## Computed density, formation energy and mean nearest-neighbour distance of crystals of space group Pm

For 10 crystals of space group Pm, the density, formation energy and mean nearest-neighbour distance given here come from r2SCAN calculations run in VASP. Values of mean atomic mass come from the chemical formula rather than from the calculations.

| crystal | density (g/cm³) | mean atomic mass (u) | formation energy (eV/atom) | mean nearest-neighbour distance (Å) |
|---|---|---|---|---|
| NiPtIr2Si4 | 11.134 | 93.8 | -0.691 | 2.38 |
| Ni3IrSiGe3 | 9.370 | 76.8 | -0.367 | 2.35 |
| ZrHfTiNbSi4 | 6.726 | 65.4 | -0.806 | 2.53 |
| GaIn3N4 | 6.725 | 58.8 | -0.226 | 2.05 |
| TiTaNb2O8 | 6.516 | 45.2 | -2.967 | 1.97 |
| Bi4Se4ICl3 | 6.050 | 115.4 | -0.702 | 2.83 |
| Ge3Sn3N8 | 5.701 | 49.0 | 0.082 | 1.91 |
| Ga2In2AsN3 | 5.617 | 60.8 | -0.035 | 2.03 |
| SiGe5SnC5 | 5.610 | 47.5 | 0.690 | 1.94 |
| SiGeSn4P8 | 3.787 | 58.8 | 0.189 | 2.37 |

Among these crystals, the highest formation energy belongs to SiGe5SnC5 and the lowest formation energy to TiTaNb2O8. Crystals with a higher density mostly have a lower formation energy, though not without exception.

The tendency does not hold for NiPtIr2Si4 and TiTaNb2O8. With a higher density (11.134 g/cm³ against 6.516 g/cm³), NiPtIr2Si4 still has a higher formation energy (-0.691 eV/atom against -2.967 eV/atom). The mean formation energy is 0.320 eV/atom for the 3 crystals that contain tin and -0.828 eV/atom for all others.